Table of minimum optical phonon frequency, density, bulk modulus and Debye temperature for crystals that contain antimony

12 crystals that contain antimony were calculated with SevenNet-l3i5 in SevenNet 0.13.0. The table gives their minimum optical phonon frequency, density, bulk modulus and Debye temperature.

| crystal | structure | min. optical phonon at Γ (cm⁻¹) | density (g/cm³) | bulk modulus (GPa) | elastic Debye temperature (K) |
|---|---|---|---|---|---|
| BSbO4 | I4_1/amd | 167.2 | 5.863 | 182 | 697.50 |
| Ni9Sn2Sb | I4/mmm | 74.7 | 9.474 | 172 | 323.92 |
| Ni3AgSn2Sb | Cm | 61.6 | 8.615 | 92 | 239.77 |
| AlGa5SbN5 | Cm | 55.4 | 5.307 | 53 | 298.12 |
| Ga3SbAs2 | P3m1 | 47.8 | 5.196 | 52 | 249.56 |
| In2SbP | P3m1 | 47.5 | 5.017 | 43 | 202.47 |
| Ag2Sb8O21 | C2/m | 46.4 | 6.788 | 168 | 401.59 |
| Al4GaSb3P2 | R3m | 39.3 | 3.878 | 55 | 286.42 |
| AlGa3Sb3P | P3m1 | 37.1 | 4.803 | 44 | 228.03 |
| YCd4SbO4 | P4/mmm | 32.6 | 6.447 | 70 | 229.94 |
| Al3InSb3As | R3m | 29.7 | 4.389 | 47 | 211.54 |
| GaSbO4 | P3_121 | 24.9 | 4.317 | 22 | 219.52 |

The Debye temperature and the bulk modulus tend to increase together across the table. AlGa5SbN5 and Ni3AgSn2Sb go against this: AlGa5SbN5 has the higher Debye temperature (298.12 K against 239.77 K), yet its bulk modulus is lower, 53 GPa against 92 GPa. Mean bulk modulus: 45 GPa for the 5 entries that contain gallium, 111 GPa for the rest.